The table lists minimum direct gap and formation energy for 16 crystals of four elements. All values were calculated with r2SCAN in the unnamed plane-wave code.

```
crystal	structure	minimum direct gap (eV)	formation energy (eV/atom)
MgZrTiO5	Cmc2_1	3.82	-3.3743
YV2GaO8	I-4	2.28	-2.6568
GaAgSiSe4	I-4	2.35	-0.5331
SrZrAg2Te4	Cmm2	1.45	-0.8618
Zr2HfTiO8	Amm2	3.33	-3.5690
Ba3Ti2SnO9	Cmm2	2.91	-3.0967
Sc3AgAs2Se2	P-4m2	1.66	-1.1310
Al3GaInAs5	R3m	0.94	-0.5298
ZnSiAsP	I2_12_12_1	1.49	-0.3347
AlInSbAs	Pm	0.52	-0.3440
BaSrZr2O6	Fm-3m	3.81	-3.5698
CdHgSnSe3	P3m1	0.85	-0.3677
Cs2PtH3F3	Fmm2	3.32	-1.4699
Y2CuPSe2	I-4m2	1.39	-1.2545
Sr2Zn3As2O2	I4/mmm	1.12	-1.4913
Cs2LiSbI6	Fm-3m	2.42	-1.3002
```

Sorted by minimum direct gap, the crystals show a mostly falling formation energy. A crystal with a larger minimum direct gap usually has a lower formation energy. GaAgSiSe4 and Sr2Zn3As2O2 break the trend. The minimum direct gap is larger for GaAgSiSe4 (2.35 eV) than for Sr2Zn3As2O2 (1.12 eV). The formation energy is higher for GaAgSiSe4 (−0.5331 eV/atom) than for Sr2Zn3As2O2 (−1.4913 eV/atom).